Listed are 8 crystals of three elements with their density of states near the Fermi level and Fermi velocity, as calculated with r2SCAN+D4 in VASP 6.6.1. The calculations use structures relaxed earlier with PBEsol. The column for mean atomic mass reflects the formula alone, not the calculations.

```
crystal	structure	DOS within 0.2 eV of the Fermi level (states/eV per atom)	mean atomic mass (u)	mean Fermi velocity (×10⁵ m/s)
LiCdAg2	Heusler	0.29	84	12.3
In2AsN	P3m1	0.16	80	3.9
In2SbN	P3m1	0.33	91	5.1
Li2TlCd	F-43m	0.24	83	11.5
LaMgAg2	Heusler	0.87	95	4.3
AgSbS2	Pmmm	0.51	73	5.5
InAuSb2	P3m1	0.52	139	6.7
CuBiO2	P4mm	0.17	76	5.3
```

LiCdAg2 has the highest Fermi velocity in the table, at 12.3 ×10⁵ m/s, and In2AsN the lowest, at 3.9 ×10⁵ m/s. The table shows no clear relation between Fermi velocity and density of states near the Fermi level.